### Calculated Fermi velocity, mean nearest-neighbour distance and density of states near the Fermi level of crystals that contain niobium

Calculations with WC in Quantum ESPRESSO provide the Fermi velocity, mean nearest-neighbour distance and density of states near the Fermi level of the 6 crystals that contain niobium shown in the table below. The mean atomic mass given in the table is not a result of the calculations but follows directly from the formula.

```
crystal	mean atomic mass (u)	mean Fermi velocity (×10⁵ m/s)	mean nearest-neighbour distance (Å)	DOS within 0.2 eV of the Fermi level (states/eV per atom)
NbN (wurtzite)	53.5	3.259	1.9735	0.293
TaNbC2 (P4/mmm)	74.5	8.605	2.2268	0.335
NbB2 (P6/mmm)	38.2	8.266	2.0014	0.336
NbC (rock salt)	52.5	8.156	2.2289	0.363
NbTe (NiAs type)	110.3	3.962	2.7711	0.517
NbRh (P4/mmm)	97.9	6.124	2.7756	0.816
```

A larger mean nearest-neighbour distance is, for the most part, accompanied by a higher density of states near the Fermi level. One departure concerns TaNbC2 and NbB2. With a mean nearest-neighbour distance of 2.2268 Å, TaNbC2 exceeds NbB2 (2.0014 Å), while its density of states near the Fermi level, at 0.335 states/eV per atom, is lower than that of NbB2, at 0.336 states/eV per atom. The density of states near the Fermi level ranges from 0.293 states/eV per atom for NbN to 0.816 states/eV per atom for NbRh. A similar mean nearest-neighbour distance does not guarantee a similar density of states near the Fermi level: NbTe and NbRh, at 2.7711 Å and 2.7756 Å, have a density of states near the Fermi level of 0.517 states/eV per atom and 0.816 states/eV per atom respectively.